The Fermi velocity and mean nearest-neighbour distance of 12 crystals that contain copper were computed with HSE06 in the unnamed code. The table collects the results.

| crystal | structure | mean Fermi velocity (×10⁵ m/s) | mean nearest-neighbour distance (Å) |
|---|---|---|---|
| Cu2Pd | I4/mmm | 12.0 | 2.5330 |
| Cu3Sn | I4/mmm | 11.5 | 2.7113 |
| Cu3Si | I4/mmm | 11.1 | 2.5655 |
| Cu3Pd | I4/mmm | 11.1 | 2.6101 |
| Cu3Ge | I4/mmm | 10.0 | 2.6115 |
| NiCuPdSb | Pmmm | 7.4 | 2.6488 |
| CuPt | P4/mmm | 7.1 | 2.6494 |
| Cu2Ru | CdI2 type | 6.3 | 2.5799 |
| CuAuO2 | R-3m | 4.8 | 1.9076 |
| CuGeAsTe | R3m | 4.6 | 2.4550 |
| InCuSe2 | R-3m | 3.9 | 2.7162 |
| Ba3Cu | Cmmm | 2.8 | 3.2583 |

The highest Fermi velocity in the table is that of Cu2Pd, 12.0 ×10⁵ m/s. The lowest is that of Ba3Cu, 2.8 ×10⁵ m/s. We find no clear link between the mean nearest-neighbour distance and the Fermi velocity here. With almost equal mean nearest-neighbour distances (2.5330 Å and 2.5799 Å), Cu2Pd and Cu2Ru still differ in Fermi velocity: 12.0 ×10⁵ m/s against 6.3 ×10⁵ m/s. The Fermi velocity shows no steady trend down the group (Cu3Si 11.1 ×10⁵ m/s, Cu3Ge 10.0 ×10⁵ m/s, Cu3Sn 11.5 ×10⁵ m/s).